We calculate the elastic constant C33, bulk modulus and volume per atom of 17 crystals that contain copper with EAM, running LAMMPS, and collect the results in this table.

```
crystal     structure  C33 (GPa)  bulk modulus (GPa)  volume per atom (Å³)
Al3Cu3Ag          R3m        131               97.05                  14.9
AlCo3Cu4         P3m1        199              101.73                  12.0
NiCu2Ag        P4/mmm        122              111.96                  13.3
Al2Cu2Ag          R3m        172              113.20                  15.0
Ti4NiCu5       P4/mmm        125              114.54                  14.1
CoCu6Ag        P4/mmm        146              115.46                  12.6
Fe5Cu3         I4/mmm        140              119.84                  12.0
CoCu5Ag2         P3m1        213              121.78                  13.4
CoCu2Ag          R-3m        226              123.96                  13.4
Fe5Cu3           R-3m        233              125.98                  11.9
Fe4CoNi2Cu     P4/mmm        158              136.12                  11.5
CoNiCu2          P3m1        263              142.11                  11.5
FeNi2Cu           R3m        281              145.86                  11.3
CuAgPt           P3m1        214              147.45                  14.4
Co3Ni3Cu2       P-4m2        219              167.45                  11.2
Co5Ni2Cu         P3m1        305              168.23                  11.2
Cu3Au5         I4/mmm        259              212.78                  14.6
```

The data show a tendency for the elastic constant C33 to follow the bulk modulus, so crystals with a higher bulk modulus mostly show a higher elastic constant C33. Compare Fe5Cu3 (I4/mmm) with AlCo3Cu4: Fe5Cu3 (I4/mmm) has a higher bulk modulus (119.84 GPa against 101.73 GPa), and still its elastic constant C33 is lower (140 GPa against 199 GPa). For the 3 crystals that contain aluminium, the bulk modulus averages 103.99 GPa, compared with 139.54 GPa for the rest. At 212.78 GPa, the bulk modulus of Cu3Au5 is the highest in the table. Al3Cu3Ag sits at the other end with 97.05 GPa. The bulk modulus hardly separates Co3Ni3Cu2 (167.45 GPa) from Co5Ni2Cu (168.23 GPa), yet their elastic constants C33 differ clearly, at 219 GPa and 305 GPa.